**Crystals of two elements: basal-plane Drude plasma energy, density of states near the Fermi level and c-axis product of resistivity and mean free path**

Here you will find calculated values of the basal-plane Drude plasma energy, density of states near the Fermi level and c-axis product of resistivity and mean free path for 10 crystals of two elements. The calculations were done with PBEsol in FLEUR. The mean atomic mass in the table is not a result of the calculations. It follows directly from the chemical formula.

```
crystal,basal-plane Drude plasma energy (eV),DOS within 0.2 eV of the Fermi level (states/eV per atom),mean atomic mass (u),c-axis product of resistivity and mean free path (×10⁻¹⁶ Ω m²)
NbN (WC type),1.800,0.119,53.46,73.20
NbP (WC type),1.992,0.255,61.94,30.72
WC (WC type),3.372,0.146,97.93,27.83
TiAl (P4/mmm),5.102,0.894,37.42,10.13
HgPd (P4/mmm),5.880,0.257,153.50,9.08
NiCu (P4/mmm),6.118,1.457,61.12,8.66
ZnPd (P4/mmm),6.214,0.214,85.90,7.22
AlAg (WC type),6.704,0.240,67.43,11.91
CuIr (P4/mmm),8.052,1.497,127.88,5.29
PtRh (P4/mmm),9.087,1.682,149.00,3.09
```

As a general tendency, the c-axis product of resistivity and mean free path is smaller where the basal-plane Drude plasma energy is higher. AlAg and HgPd go against this tendency. The basal-plane Drude plasma energy of AlAg (6.704 eV) is higher than that of HgPd (5.880 eV), yet its c-axis product of resistivity and mean free path (11.91 ×10⁻¹⁶ Ω m²) is larger than the c-axis product of resistivity and mean free path of HgPd (9.08 ×10⁻¹⁶ Ω m²).